Density and mean nearest-neighbour distance in crystals of space group I4/mcm

For 21 crystals of space group I4/mcm, the density and mean nearest-neighbour distance given below were obtained from SevenNet-l3i5 calculations performed in SevenNet. Mean atomic masses were determined from the formulas and are not computed results.

```
crystal,mean atomic mass (u),density (g/cm³),mean nearest-neighbour distance (Å)
FePb2,156.7,11.664,2.89
Re2B,127.7,18.282,2.34
KBa4Sb3O,107.7,4.770,2.90
LiRuSn4,97.1,7.602,2.83
GePb3O5,86.0,8.961,2.13
TiRu2,83.3,9.156,2.56
Zr2Si,70.2,5.974,2.77
Mo2B,67.6,9.105,2.39
Mo5SiB2,66.2,8.606,2.29
Sc2Co,49.6,4.409,2.71
SrRuO3,47.3,6.256,2.12
SrZrO3,45.4,5.234,2.22
LaAlO3,42.8,6.380,2.04
ScInO3,41.6,5.313,2.12
Fe5SiB2,41.1,6.973,2.11
Fe2B,40.8,7.513,2.15
Mn2B,40.2,7.598,2.13
SrTiO3,36.7,4.975,2.12
ScGaO3,32.5,5.118,1.98
ScAlO3,24.0,4.146,1.92
NaO3,17.7,2.306,1.67
```

With 2.90 Å, KBa4Sb3O shows the largest mean nearest-neighbour distance of the crystals listed, whereas NaO3 shows the smallest mean nearest-neighbour distance, 1.67 Å. The data show a tendency for the mean nearest-neighbour distance to be larger in crystals whose mean atomic mass is higher. GePb3O5 and Sc2Co depart from this tendency. GePb3O5 has the higher mean atomic mass (86.0 u against 49.6 u), yet its mean nearest-neighbour distance (2.13 Å) is smaller than that of Sc2Co (2.71 Å).